# Computed change in volume per atom and maximum atomic spin moment of point defects in crystals that contain chlorine

We calculated change in volume per atom and maximum atomic spin moment for 15 point defects in crystals that contain chlorine. The method was PBE+D3(BJ) and the program was the unnamed code. The results are collected in the table below.

| crystal | crystal structure | defect | change in volume (%) | max. spin moment of an atom (μB) |
|---|---|---|---|---|
| CdCl2 | P-4m2 | Cu-doped, cell of 24 atoms | -2.218 | 0.511 |
| CuHClF | R3m | Co-doped, −1% biaxial strain in the (0001) plane, cell of 32 atoms | -1.516 | 1.829 |
| Cd2BrCl3 | P3m1 | S-doped, cell of 24 atoms | -1.100 | 0.451 |
| ZrPCl | P3m1 | O-doped, +2.4% biaxial strain in the (0001) plane, cell of 27 atoms | -0.873 | 0.089 |
| CaMgCl4 | C2/m | O-doped, cell of 36 atoms | -0.660 | 0.660 |
| VBrCl | Cm | Se-doped, cell of 36 atoms | -0.618 | 2.339 |
| CaCl2 | R-3m | Se-doped, cell of 48 atoms | -0.404 | 0.607 |
| HfTiCl8 | P2 | S-doped, cell of 30 atoms | -0.388 | 0.499 |
| Ir2Br3Cl3 | Pm | S-doped, cell of 32 atoms | -0.373 | 0.298 |
| HfNCl | R-3m | 12.5% O, +1.6% biaxial strain in the (0001) plane | -0.036 | 0.304 |
| ScCl3 | R-3 | Se-doped, +1.5% biaxial strain in the (0001) plane, cell of 32 atoms | 0.142 | 0.542 |
| SbI3Cl8 | P-1 | Se-doped, cell of 36 atoms | 0.245 | 0.374 |
| MgZnCl4 | C2/m | In-doped, +1.6% biaxial strain in the (100) plane, cell of 36 atoms | 0.808 | 0.311 |
| Al2PBrCl2 | P2/m | Zr-doped, cell of 24 atoms | 1.359 | 0.388 |
| TiCl3 | R-3 | 25% Cd | 6.626 | 0.741 |

For the maximum atomic spin moment, the two ends of the range are Se-doped VBrCl and O-doped ZrPCl. Se-doped VBrCl sits at the top with 2.339 μB, and O-doped ZrPCl sits at the bottom with 0.089 μB. Knowing the change in volume per atom of a crystal here tells us little about its maximum atomic spin moment. The two are not clearly related.